The band gap and energy above the bulk below were calculated for 9 sheets that contain lithium with PBE+D3(BJ), using GPAW.

| crystal | form | band gap (eV) | energy above the bulk (J/m²) |
|---|---|---|---|
| LiSbSe2 | 2 layers | 0.000 | 0.580 |
| LiTa2S4 | single layer | 0.000 | 0.620 |
| LiHf2CuSe5 | 2 layers | 0.336 | 0.572 |
| Li2ReCl6 | 2 layers | 1.144 | 0.215 |
| NaLiNb2Br12 | 2 layers | 1.386 | 0.273 |
| Li3AlGa2S6 | 3 layers | 2.117 | 0.359 |
| LiCuBr2 | single layer | 2.400 | 0.283 |
| LiBiCl4 | 3 layers | 2.827 | 0.184 |
| LiGaCl4 | 2 layers | 3.198 | 0.203 |

As energy above the bulk rises, band gap mostly falls. Against this tendency, the energy above the bulk of Li3AlGa2S6 exceeds that of Li2ReCl6 (0.359 J/m² against 0.215 J/m²), while its band gap is larger: 2.117 eV against 1.144 eV.